# Point defects in crystals that contain tungsten compared by density of states near the Fermi level and defect formation energy

The table lists the density of states near the Fermi level and defect formation energy of 19 point defects in crystals that contain tungsten, calculated with PBE in VASP 6.6.1.

```
crystal     crystal structure                                                               defect  DOS within 0.4 eV of the Fermi level (states/eV per atom)  defect formation energy (eV)
Nb2W                    P-3m1  W vacancy, +1% biaxial strain in the (0001) plane, cell of 26 atoms                                                       1.01                           3.8
TiW2                     Cmmm                                   W-on-Ti antisite, cell of 36 atoms                                                       0.88                          -0.3
Tl2WCl6                 Fm-3m                                   W-on-Tl antisite, cell of 36 atoms                                                       0.83                           9.4
W2MoN3                   P3m1                           Mo vacancy (site 2 of 2), cell of 47 atoms                                                       0.61                           1.3
NbW                      Cmmm                                     O interstitial, cell of 33 atoms                                                       0.60                          -1.5
WN                   wurtzite                                     O interstitial, cell of 37 atoms                                                       0.55                          -1.0
W2C                     P-31m                                     B interstitial, cell of 28 atoms                                                       0.52                           1.0
W2SiC                P6_3/mmc                                         Si vacancy, cell of 31 atoms                                                       0.47                           0.8
W2SiGe                   Pmm2                  W vacancy (next to 2 Ge and 4 Si), cell of 31 atoms                                                       0.47                           1.9
TiW7                     P2/m                                   W-on-Ti antisite, cell of 32 atoms                                                       0.45                           0.2
Ti3Al2W3C4              P-3m1                           Ti vacancy (6-fold site), cell of 47 atoms                                                       0.40                           5.6
Nb3WSi8                  Immm                           Nb vacancy (site 1 of 2), cell of 35 atoms                                                       0.38                           4.4
WMoN2                P6_3/mmc                                         Mo vacancy, cell of 31 atoms                                                       0.37                          -0.7
Ir2RuWO8                 Cmmm             O vacancy (next to 1 Ir, 1 Ru and 1 W), cell of 23 atoms                                                       0.35                           3.4
TaW2N3                  P-62c                            W vacancy (site 1 of 2), cell of 35 atoms                                                       0.34                          -2.6
HfTa3WC5                  R3m                            C vacancy (site 3 of 5), cell of 29 atoms                                                       0.32                           0.4
WSiC2                    P3m1                     C-on-Si antisite (site 1 of 2), cell of 32 atoms                                                       0.29                           3.3
Al10WMo                  P312                     W-on-Al antisite (site 3 of 5), cell of 36 atoms                                                       0.26                           1.1
TiWN2                      Cm                     W-on-Ti antisite (site 2 of 2), cell of 24 atoms                                                       0.21                           2.5
```

We find no clear pattern between the defect formation energy and the density of states near the Fermi level in these crystals. The 3 crystals that contain niobium have a mean density of states near the Fermi level of 0.66 states/eV per atom, the others a mean of 0.46 states/eV per atom. Of all entries, the W vacancy in Nb2W has the highest density of states near the Fermi level, at 1.01 states/eV per atom, and the W-on-Ti antisite in TiWN2 the lowest density of states near the Fermi level, at 0.21 states/eV per atom. The calculations treat the defects as neutral and take the pure elements as the source and sink of exchanged atoms.